Films that contain oxygen: electron affinity and maximum atomic spin moment

For 12 films that contain oxygen, the table gives electron affinity and maximum atomic spin moment as calculated with r2SCAN in VASP. These calculations use structures previously relaxed with PBE.

\begin{tabular}{lrrrr}
\hline
crystal & crystal structure & film & electron affinity (eV) & max. spin moment of an atom (μB) \\
\hline
Li2CuO2(010) & Immm & 3.7 Å & 2.399 & 0.608 \\
CaMnO3(100) & Pnma & 10.7 Å & 5.495 & 2.834 \\
YCrO3(100) & Pnma & 5.6 Å & 3.282 & 2.807 \\
NbVO4(100) & I-4m2 & 7.8 Å & 4.738 & 1.832 \\
VO2(001) & P4\_2/mnm & 4.3 Å & 5.140 & 0.918 \\
Sr3Mn2O5(001) & – & 13 Å, Mn at the surface & 4.224 & 4.567 \\
TiVO4(010) & Cmmm & 6.6 Å & 5.363 & 1.085 \\
GdO(110) & zinc blende & 7.6 Å & 2.726 & 6.832 \\
BaFe2P2O8(100) & P-1 & 8.1 Å & 3.673 & 3.639 \\
HfVO4(110) & I4\_1md & 4.7 Å & 4.853 & 0.961 \\
V2Mn2O7(110) & C2/m & 5.1 Å & 4.901 & 4.443 \\
Sr2MnO4(001) & I4/mmm & 18.8 Å & 3.748 & 2.763 \\
\hline
\end{tabular}

- The largest maximum atomic spin moment in the table belongs to GdO(110), 6.832 μB, the smallest to Li2CuO2(010), 0.608 μB.
- No clear link between maximum atomic spin moment and electron affinity appears in these data.
- CaMnO3(100) and YCrO3(100) have nearly the same maximum atomic spin moment, 2.834 μB and 2.807 μB, but clearly different electron affinities, 5.495 eV and 3.282 eV.